Work function, density of states near the Fermi level and net spin moment per atom of films that contain iron

Let's start with the table. It has 8 films that contain iron, and the work function, density of states near the Fermi level and net spin moment per atom for each come from calculations with vdW-DF-C09 in SIESTA. Before these calculations, the crystal structures had already been relaxed with PBEsol.

```
crystal          crystal structure                     film  work function (eV)  DOS within 0.2 eV of the Fermi level (states/eV per atom)  net moment per atom (μB)
FeNi3(111)              Cu3Au type                    6.0 Å                5.08                                                        1.0                     1.208
Mn3Fe3Sn2(0001)                  –   8 Å, Fe at the surface                4.55                                                        1.0                     1.349
FeMoSi2(001)                  P2_1                    4.7 Å                3.87                                                        0.9                     0.617
FeNi(001)                     C2/m                   12.8 Å                3.94                                                        0.9                     1.670
FeGe(10-10)                 P6/mmm                   14.1 Å                4.34                                                        0.7                     0.747
Fe2O3(10-11)                  R-3c                    7.8 Å                5.10                                                        0.7                     0.773
Al5Fe2Ni7(110)                   –  14 Å, Fe at the surface                4.51                                                        0.6                     0.505
LaFeSi(100)                 P4/nmm                    4.0 Å                2.62                                                        0.4                     0.314
```

For net spin moment per atom, the two ends are FeNi(001) at 1.670 μB and LaFeSi(100) at 0.314 μB. Now compare net spin moment per atom with density of states near the Fermi level: crystals with a larger net spin moment per atom mostly have a higher density of states near the Fermi level too. Not every crystal fits, though. FeNi(001) has a net spin moment per atom of 1.670 μB against 1.208 μB for FeNi3(111), but its density of states near the Fermi level, at 0.9 states/eV per atom, is lower than the 1.0 states/eV per atom of FeNi3(111).